Calculation setup: r2SCAN, code VASP 6.6.1. The table gives substitution energy and density of states near the Fermi level for 6 nickel-doped crystals that contain germanium.

```
crystal,crystal structure,defect,substitution energy (eV),DOS within 0.4 eV of the Fermi level (states/eV per atom)
Fe3Ge,Fm-3m,"Ni-doped, cell of 32 atoms",-0.7,0.707
Fe2CoGe,F-43m,"Ni-doped, cell of 32 atoms",-0.2,0.585
Ti4Si3Ge,Fmmm,"Ni-doped, cell of 32 atoms",-0.5,0.566
Hf4Co7Ge6,Im-3m,"Ni-doped, cell of 34 atoms",0.0,0.513
FeGe2,I4/mcm,"Ni-doped, cell of 24 atoms",-0.1,0.423
Pt2Ge,P-62m,"Ni-doped, cell of 27 atoms",0.3,0.227
```

Substitution energy ranges from -0.7 eV for Ni-doped Fe3Ge to 0.3 eV for Ni-doped Pt2Ge. Density of states near the Fermi level and substitution energy run against each other here: a higher density of states near the Fermi level mostly comes with a lower substitution energy. Compare Ni-doped Fe2CoGe with Ni-doped Ti4Si3Ge: density of states near the Fermi level 0.585 states/eV per atom against 0.566 states/eV per atom, so Ni-doped Fe2CoGe has the higher density of states near the Fermi level. Its substitution energy, -0.2 eV, is still higher than the -0.5 eV of Ni-doped Ti4Si3Ge.